Using GPAW at the PBEsol level, the density and mean nearest-neighbour distance were obtained for 13 crystals that contain molybdenum. They are listed below. The mean atomic mass is fixed by the formula and is not an output of the calculations.

```
crystal	structure	mean atomic mass (u)	density (g/cm³)	mean nearest-neighbour distance (Å)
MoO3	Pnna	36	4.4	1.7636
MoSiC2	R3m	37	5.4	1.9250
Re2MoO9	Cmmm	51	5.8	1.8696
W2MoO9	P4/mmm	51	6.1	1.8972
Ta2Al12WMo	Pmmm	60	6.6	2.6988
Mo3Si5Ge	Cm	56	6.8	2.5941
AlMoN2	R-3m	38	7.0	2.0435
La2MoGeN4	P-6m2	63	7.6	2.3265
TaMoSi2Ge2	Cm	80	9.0	2.6462
Mo2C	Pbcn	68	9.3	2.0813
W3MoSi6Ge2	Pm	80	9.7	2.5948
WMoN2	P6_3/mmc	77	12.9	2.1579
FeCoPtMo	P4/nmm	101	13.0	2.5995
```

There is a general tendency for the mean atomic mass to increase with the mean nearest-neighbour distance. Ta2Al12WMo and W3MoSi6Ge2 go against this: Ta2Al12WMo has the larger mean nearest-neighbour distance (2.6988 Å against 2.5948 Å), yet its mean atomic mass is lower (60 u against 80 u).

Mo3Si5Ge and Mo2C are a further exception. Mo3Si5Ge has the larger mean nearest-neighbour distance (2.5941 Å against 2.0813 Å), yet its mean atomic mass of 56 u is lower than that of Mo2C, which is 68 u. Ta2Al12WMo has the largest mean nearest-neighbour distance in the table (2.6988 Å) and MoO3 the smallest (1.7636 Å).